Calculated in-plane Young's modulus, minimum direct gap and mean nearest-neighbour distance of single layers that contain sulfur

Unnamed-code calculations at the PBE level were carried out for 10 single layers that contain sulfur, and the resulting in-plane Young's modulus, minimum direct gap and mean nearest-neighbour distance are tabulated below.

| crystal | in-plane Young's modulus (N/m) | minimum direct gap (eV) | mean nearest-neighbour distance (Å) |
|---|---|---|---|
| Al2SeS | 73.3 | 2.7 | 2.400 |
| Mo3Se5S | 106.6 | 1.5 | 2.496 |
| Sc4SeS5 | 37.1 | 1.3 | 2.498 |
| MoTeS | 99.7 | 1.3 | 2.511 |
| WTeS | 111.6 | 1.4 | 2.517 |
| ZrSn3SeS7 | 55.5 | 0.6 | 2.568 |
| In4Te3Se2S | 39.2 | 0.3 | 2.700 |
| In2Sb2Te5S | 47.3 | 0.7 | 2.839 |
| Sb4Te3Se2S | 61.7 | 0.9 | 2.902 |
| Bi2Sb2Te5S | 51.6 | 1.0 | 2.951 |

Of all entries, the minimum direct gap is largest for Al2SeS (2.7 eV) and smallest for In4Te3Se2S (0.3 eV). Crystals with a larger mean nearest-neighbour distance tend to have a smaller minimum direct gap. This tendency is not followed by Bi2Sb2Te5S and ZrSn3SeS7. Although Bi2Sb2Te5S has the larger mean nearest-neighbour distance (2.951 Å against 2.568 Å), its minimum direct gap is larger (1.0 eV against 0.6 eV).